The table below lists the Young's modulus and mean nearest-neighbour distance of 11 crystals that contain gallium, all calculated with PET-MAD-S 1.6 in UPET.

```json
[
  {"crystal": "AlGa2Au3Te6", "structure": "Cm", "Young's modulus (GPa)": 40.0, "mean nearest-neighbour distance (Å)": 2.642},
  {"crystal": "GaCuTeS", "structure": "Aem2", "Young's modulus (GPa)": 71.7, "mean nearest-neighbour distance (Å)": 2.391},
  {"crystal": "AlGa7Sb8", "structure": "Pmm2", "Young's modulus (GPa)": 70.7, "mean nearest-neighbour distance (Å)": 2.658},
  {"crystal": "AlGaCu", "structure": "Fmmm", "Young's modulus (GPa)": 73.8, "mean nearest-neighbour distance (Å)": 2.527},
  {"crystal": "GaIn3As4", "structure": "P-43m", "Young's modulus (GPa)": 73.5, "mean nearest-neighbour distance (Å)": 2.544},
  {"crystal": "Ga3As2N", "structure": "Imm2", "Young's modulus (GPa)": 133.0, "mean nearest-neighbour distance (Å)": 2.135},
  {"crystal": "Ga3In3Sb5As", "structure": "Cm", "Young's modulus (GPa)": 63.1, "mean nearest-neighbour distance (Å)": 2.622},
  {"crystal": "AlGaIn3P5", "structure": "Cm", "Young's modulus (GPa)": 94.0, "mean nearest-neighbour distance (Å)": 2.431},
  {"crystal": "AlGa2SbAs2", "structure": "Cm", "Young's modulus (GPa)": 92.2, "mean nearest-neighbour distance (Å)": 2.493},
  {"crystal": "Sc6GaInN8", "structure": "Fmm2", "Young's modulus (GPa)": 184.4, "mean nearest-neighbour distance (Å)": 2.082},
  {"crystal": "GaSb", "structure": "Immm", "Young's modulus (GPa)": 65.7, "mean nearest-neighbour distance (Å)": 2.837}
]
```

There is a tendency in the table: a larger mean nearest-neighbour distance mostly comes with a lower Young's modulus. An example that breaks the trend is AlGa7Sb8, which has a larger mean nearest-neighbour distance than Ga3In3Sb5As (2.658 Å and 2.622 Å) but a Young's modulus that is higher (70.7 GPa and 63.1 GPa). Sorted from the highest Young's modulus to the lowest Young's modulus, the list starts with Sc6GaInN8 at 184.4 GPa and ends with AlGa2Au3Te6 at 40.0 GPa.